This page collects calculated density of states near the Fermi level and net spin moment per atom for 9 crystals that contain oxygen. The calculations used revPBE as implemented in SIESTA 5.4.2. Mean atomic masses come directly from the formulas, not from the calculations.

| crystal | structure | DOS within 0.2 eV of the Fermi level (states/eV per atom) | net moment per atom (μB) | mean atomic mass (u) |
|---|---|---|---|---|
| VFeO3 | R32 | 0.892 | 0.00 | 31 |
| Sr2MnCoO5 | P4/mmm | 0.656 | 0.67 | 41 |
| SrCaRu2O6 | Imm2 | 0.450 | 0.37 | 43 |
| TaVO4 | Cmmm | 0.519 | 0.33 | 49 |
| VWO4 | Cmmm | 0.423 | 0.37 | 50 |
| La2CuSnO6 | R-3 | 0.528 | 0.00 | 56 |
| Ba2NbRuO6 | Fm-3m | 0.349 | 0.10 | 56 |
| Ba2CaOsO6 | Fm-3m | 0.480 | 0.19 | 60 |
| AlRuBi2O6 | P4/mmm | 0.307 | 0.12 | 64 |

At the two ends of the density of states near the Fermi level range are VFeO3, with 0.892 states/eV per atom, and AlRuBi2O6, with 0.307 states/eV per atom. The mean atomic mass and the density of states near the Fermi level tend to move in opposite directions: where the mean atomic mass is higher, the density of states near the Fermi level is usually lower. La2CuSnO6 and SrCaRu2O6 break the pattern. La2CuSnO6 has the higher mean atomic mass, 56 u to 43 u, but its density of states near the Fermi level is higher, 0.528 states/eV per atom to 0.450 states/eV per atom. Among the 3 crystals that contain ruthenium, the density of states near the Fermi level averages 0.369 states/eV per atom. The other crystals average 0.583 states/eV per atom.

A calculated structure is not proof that a crystal can be made. Several of the crystals here are known only from calculations.